## Films with (11-20) faces: surface energy, ionisation energy, band gap and electron affinity

For 11 films with (11-20) faces, surface energy, ionisation energy, band gap and electron affinity were computed. The method was PBE, and the program was GPAW. The table shows the results.

<table>
<tr><th>crystal</th><th>crystal structure</th><th>film</th><th>surface energy (J/m²)</th><th>ionisation energy (eV)</th><th>band gap (eV)</th><th>electron affinity (eV)</th></tr>
<tr><td>Al2TeC(11-20)</td><td>R3m</td><td>5.5 Å</td><td>0.7</td><td>4.36</td><td>0.193</td><td>4.165</td></tr>
<tr><td>AlBAs2(11-20)</td><td>R3m</td><td>16.7 Å</td><td>0.4</td><td>4.65</td><td>0.266</td><td>4.388</td></tr>
<tr><td>CaAl2InAs(11-20)</td><td>P3m1</td><td>4.4 Å</td><td>0.5</td><td>4.16</td><td>0.572</td><td>3.587</td></tr>
<tr><td>Pb3Te2Se(11-20)</td><td>P-3m1</td><td>4.6 Å</td><td>0.2</td><td>4.77</td><td>1.221</td><td>3.548</td></tr>
<tr><td>AlCuNCl(11-20)</td><td>P3m1</td><td>8.1 Å</td><td>0.8</td><td>5.17</td><td>1.246</td><td>3.928</td></tr>
<tr><td>InAlSb2(11-20)</td><td>P3m1</td><td>4.5 Å</td><td>0.3</td><td>5.19</td><td>1.487</td><td>3.700</td></tr>
<tr><td>Li2NbSbO6(11-20)</td><td>R-3</td><td>10.4 Å</td><td>1.1</td><td>7.09</td><td>1.988</td><td>5.101</td></tr>
<tr><td>TiZnO3(11-20)</td><td>R3c</td><td>10.3 Å</td><td>1.0</td><td>6.84</td><td>2.183</td><td>4.658</td></tr>
<tr><td>NaAgBrCl(11-20)</td><td>R3m</td><td>6.2 Å</td><td>0.2</td><td>5.54</td><td>2.537</td><td>3.005</td></tr>
<tr><td>ZnBeSe2(11-20)</td><td>P3m1</td><td>7.7 Å</td><td>0.3</td><td>5.93</td><td>2.658</td><td>3.268</td></tr>
<tr><td>KBrO3(11-20)</td><td>R3m</td><td>12.1 Å</td><td>0.1</td><td>6.57</td><td>4.195</td><td>2.372</td></tr>
</table>

Sorted by band gap, the crystals show a mostly rising ionisation energy. A crystal with a larger band gap usually has a higher ionisation energy. ZnBeSe2(11-20) does not follow this. Its band gap is larger than that of Li2NbSbO6(11-20), 2.658 eV against 1.988 eV. Yet its ionisation energy is lower: 5.93 eV against 7.09 eV.